Below are the band gap, density and mean nearest-neighbour distance of 8 crystals of space group P3_121. None of these numbers are measured. They come from PBE calculations done in VASP. Keep in mind that PBE usually gives band gaps smaller than measured values. One thing to be aware of is that PBE tends to overestimate volumes slightly, and so to underestimate densities slightly.

```
crystal  band gap (eV)  density (g/cm³)  mean nearest-neighbour distance (Å)
BeF2               8.3            2.193                                 1.56
BeH2               5.8            0.786                                 1.43
HfO2               4.5            4.685                                 1.95
ZnPbO2             1.9            7.826                                 2.08
AlBiO4             1.2            4.971                                 1.82
CdS                0.5            5.166                                 2.59
NiPO4              0.2            3.087                                 1.60
VO2                0.0            2.445                                 1.78
```

In most cases, a crystal whose density is higher also has a mean nearest-neighbour distance that is larger. The trend does not hold everywhere. ZnPbO2 has a higher density than CdS (7.826 g/cm³ vs. 5.166 g/cm³), and still its mean nearest-neighbour distance (2.08 Å) is smaller than that of CdS (2.59 Å). If you take only the 5 crystals that contain oxygen, their mean density is 4.603 g/cm³. For the others it is 2.715 g/cm³.